## Table of electron affinity, band gap and ionisation energy for films that contain oxygen

Calculated values of the electron affinity, band gap and ionisation energy for 6 films that contain oxygen are collected in the table. The calculations used RPBE in Quantum ESPRESSO 7.5. The crystal structures were relaxed beforehand with PBE, a different method from the one used for these values.

```
crystal      crystal structure    film  electron affinity (eV)  band gap (eV)  ionisation energy (eV)
Rh2O3(0001)               R-3c   9.4 Å                     4.4          0.454                    4.86
ZnO(10-10)            wurtzite  11.4 Å                     4.6          1.030                    5.67
Ga2O3(100)                C2/m   6.1 Å                     4.7          2.243                    6.94
SiGeO4(001)             P2_1/c   7.1 Å                     3.9          3.115                    7.03
ZnWO4(001)                P2/c  10.0 Å                     4.3          3.302                    7.62
SiO2(001)             P4_12_12   5.3 Å                     4.6          3.340                    7.96
```

The ionisation energy ranges from 4.86 eV for Rh2O3(0001) to 7.96 eV for SiO2(001). The order by band gap and the order by ionisation energy are identical for every crystal in the table.